Young's modulus, lattice parameter b and lattice parameter a of crystals of space group Cmm2 that contain nitrogen

Here we look at 7 crystals of space group Cmm2 that contain nitrogen. For each one, the table gives the Young's modulus, lattice parameter b and lattice parameter a, calculated with PET-OMAD-S using UPET.

```
crystal      Young's modulus (GPa)  b (Å)   a (Å)
Y2Al3In3N8                  125.98   6.91  6.9100
Sc2Al3In3N8                 157.30   6.70  6.6892
Sc3Al3Ga2N8                 177.67   6.49  6.4712
Zn3Al2Ge3N8                 212.47   6.36  6.3655
Y2Sc3In3N8                  265.38   9.20  6.6077
Ta2Nb2C3N                   354.55   5.99  5.7246
Ta2Nb2CN3                   467.97   5.90  5.7237
```

The Young's modulus spans a range from 125.98 GPa for Y2Al3In3N8 up to 467.97 GPa for Ta2Nb2CN3. These are the lowest and highest values in the table. In this table, a higher Young's modulus mostly comes with a smaller lattice parameter a. We should read this as a tendency, since not every pair of crystals follows it. One exception is given by Y2Sc3In3N8 and Sc3Al3Ga2N8, with values of Young's modulus of 265.38 GPa and 177.67 GPa and values of lattice parameter a of 6.6077 Å and 6.4712 Å. Here the crystal with the higher Young's modulus, Y2Sc3In3N8, has the larger lattice parameter a. Taking the mean Young's modulus over the 4 crystals that contain aluminium gives 168.35 GPa. For the remaining crystals, the mean is 362.63 GPa.

Calculations of this kind do not tell us whether all of these crystals can actually be made. Some of them exist only on paper.